Below are maximum atomic spin moment and volume per atom of 10 crystals that contain iron. The values come from PBE calculations run in VASP 6.6.1.

```
crystal	structure	max. spin moment of an atom (μB)	volume per atom (Å³)
K4FeBi2	C222_1	3.1	41.7
Y2Fe17C	C2/m	2.6	13.0
NbFeGe	Ima2	1.8	14.6
NbFeS4	Cmmm	1.2	18.1
VFeNi3Pt3	P-4m2	3.1	13.2
La7Fe2Pb	P4/mbm	0.0	30.3
YFeGe3	Cmmm	0.0	18.6
Y8Fe5C12	C2/m	1.6	14.3
V3Fe2Si	Fd-3m	0.1	12.3
Al3Fe2Si	Fd-3m	0.0	12.9
```

The table gives no clear connection between volume per atom and maximum atomic spin moment. PBE usually gives volumes slightly larger than measured, and so densities slightly too low.